For 7 films with (010) faces, the table gives the minimum direct gap, electron affinity, ionisation energy and surface energy as we calculate them with LDA, using Quantum ESPRESSO 7.5.

```
crystal,crystal structure,film,minimum direct gap (eV),electron affinity (eV),ionisation energy (eV),surface energy (J/m²)
BiSeI(010),Pnma,4.2 Å,1.80,4.48,6.203,0.34
Pb2SeS(010),C2/m,4.2 Å,1.60,3.47,5.000,0.35
TiO2(010),Pnma,9.2 Å,3.16,4.60,7.644,0.71
MgZn2S3(010),Cc,5.7 Å,2.53,3.48,6.012,0.72
Al2In2As3P(010),Cm,10.2 Å,1.11,4.54,5.341,0.73
BaZn2As2(010),Pnma,6.3 Å,0.63,3.74,4.253,0.78
V2O5(010),Pmmn,17.4 Å,1.06,6.03,6.531,0.87
```

The minimum direct gap is largest for TiO2(010), at 3.16 eV, and smallest for BaZn2As2(010), at 0.63 eV. As a tendency, the table pairs a larger minimum direct gap with a lower surface energy. TiO2(010) and BiSeI(010) go against this tendency: TiO2(010) has the larger minimum direct gap (3.16 eV against 1.80 eV), yet its surface energy is higher, 0.71 J/m² against 0.34 J/m².